## Calculated volume per atom and formation energy for crystals that contain strontium

Calculated values of the volume per atom and formation energy are reported for 13 crystals that contain strontium. All calculations were performed with SevenNet at the SevenNet-l3i5 level.

```
crystal      structure  volume per atom (Å³)  formation energy (eV/atom)
SrCd2Ge2        I4/mmm                24.864                       -0.32
SrAg4As2          R-3m                21.556                       -0.33
SrFe2As2        I4/mmm                18.334                       -0.58
Sr2Ni3CuAs4       C222                18.430                       -0.64
SrPt2PbO6        P-6m2                15.103                       -0.98
SrTiBi2O6          R32                16.541                       -1.90
KSrCO3F          P-6m2                16.731                       -2.46
SrTi2PbO6       P4/mmm                12.383                       -2.72
Sr2ZrSnO6       P4/mcc                14.096                       -2.73
SrCa3Al6O13        R3m                15.552                       -3.04
BaSrTi2O6         P4mm                12.905                       -3.12
Sr2HfTiO6       P4/mbm                13.063                       -3.26
Sr2ZrHfO6        Fm-3m                14.491                       -3.28
```

A broad positive correlation between formation energy and volume per atom is observed, with a higher formation energy mostly going together with a larger volume per atom. An exception is provided by SrTi2PbO6 and Sr2ZrHfO6: SrTi2PbO6 has the higher formation energy (-2.72 eV/atom against -3.28 eV/atom), yet its volume per atom is smaller (12.383 Å³ against 14.491 Å³). The largest volume per atom is found for SrCd2Ge2 (24.864 Å³), the smallest for SrTi2PbO6 (12.383 Å³).

No conclusion on whether each of these crystals can be made is drawn from these calculations. Some of them exist only as models.